### Net spin moment per atom and band gap of crystals of space group F-43m, as calculated

What you see in the table are the net spin moment per atom and band gap of 9 crystals of space group F-43m, calculated with HSE06 using VASP 6.6.1. The crystal structures were relaxed beforehand with PBEsol, and these calculations start from those structures. The mean atomic mass is not a calculated result. It follows directly from the formula.

```
crystal     net moment per atom (μB)  band gap (eV)  mean atomic mass (u)
Al4FeHgSe8                     0.286           1.96                  71.2
MnAl4HgSe8                     0.357           1.77                  71.1
ZnCr4CuSe8                     0.800           0.00                  69.2
Cr4AlCuSe8                     0.857           0.97                  66.4
AlMo4S8                        0.077           0.00                  51.3
BaSrNiMoO6                     0.200           3.03                  47.6
CsRbKCrF6                      0.300           6.00                  42.3
V4FeS8                         0.462           0.00                  39.7
KVAgF6                         0.111           0.79                  34.7
```

The band gap and the mean atomic mass seem unrelated for these crystals, at least in any way the table makes clear.